**Results: density and volume per atom of crystals of space group P1**

For 15 crystals of space group P1, the density and volume per atom were computed with PBE using VASP 6.6.1, and the results are collected in the following table.

| crystal | density (g/cm³) | volume per atom (Å³) |
|---|---|---|
| Cu6Au9Ru5 | 14.46 | 15.3 |
| TiSnS4 | 3.29 | 24.8 |
| VN2 | 5.68 | 7.7 |
| As2Se | 5.32 | 23.8 |
| Mg5Se2 | 2.78 | 23.8 |
| SnF | 5.36 | 21.4 |
| Be3TeF4 | 2.72 | 17.6 |
| InSe | 4.79 | 33.6 |
| OsH2 | 9.85 | 10.8 |
| CdP | 5.99 | 19.9 |
| GdO | 7.31 | 19.7 |
| Si2N | 2.96 | 13.1 |
| Be2H3 | 0.90 | 7.7 |
| Mg2CdTe3 | 4.26 | 35.3 |
| P2Te | 3.24 | 32.4 |

The densities range from 0.90 g/cm³ for Be2H3 to 14.46 g/cm³ for Cu6Au9Ru5. No tendency linking the volume per atom to the density could be identified from these data. For the density, the mean atomic mass is divided by the volume per atom. The mass is taken in u, the volume in Å³, and the quotient times 1.6605 gives g/cm³.